Calculated volume per atom, bulk modulus, shear modulus and formation energy of crystals of space group Fm-3m

The table below lists the volume per atom, bulk modulus, shear modulus and formation energy of 14 crystals of space group Fm-3m. All values were calculated with PBE using the unnamed plane-wave code.

```
crystal    volume per atom (Å³)  bulk modulus (GPa)  shear modulus (GPa)  formation energy (eV/atom)
K2TaAsO6                  11.77               173.4                  129                       -1.93
Ba2ZrNbO6                 14.53               158.8                   86                       -3.05
CaLaFe2O6                 11.15               166.0                   87                       -2.19
KSn2BiO6                  13.71               145.6                   80                       -1.33
Fe3Sn                     13.63               142.1                   39                        0.09
Ti6AgAu                   17.04               122.0                   19                       -0.08
ZrTiPb2O6                 13.51               164.6                   21                       -2.35
Cu6PtAs                   13.12               143.9                   43                       -0.04
AgAu7                     17.93               134.0                   26                       -0.02
NiCu6Pt                   12.37               161.5                   52                       -0.05
CsLiTa2O6                 13.34               185.7                  116                       -2.43
InW3                      17.14               231.6                   48                        0.60
Sr2MgWO6                  12.73               130.4                   82                       -2.74
Cs6TeSF2                  39.54                15.9                    9                       -1.62
```

The volume per atom ranges from 11.15 Å³ for CaLaFe2O6 to 39.54 Å³ for Cs6TeSF2. The shear modulus and the volume per atom tend to move in opposite directions: where the shear modulus is higher, the volume per atom is mostly smaller. We should not read too much into this tendency. For Ba2ZrNbO6 the shear modulus is 86 GPa and for Cu6PtAs it is 43 GPa, so Ba2ZrNbO6 has the higher shear modulus. Its volume per atom, however, is larger, at 14.53 Å³ against 13.12 Å³. With PBE, calculated volumes are usually a little too large, so the densities come out a little too low.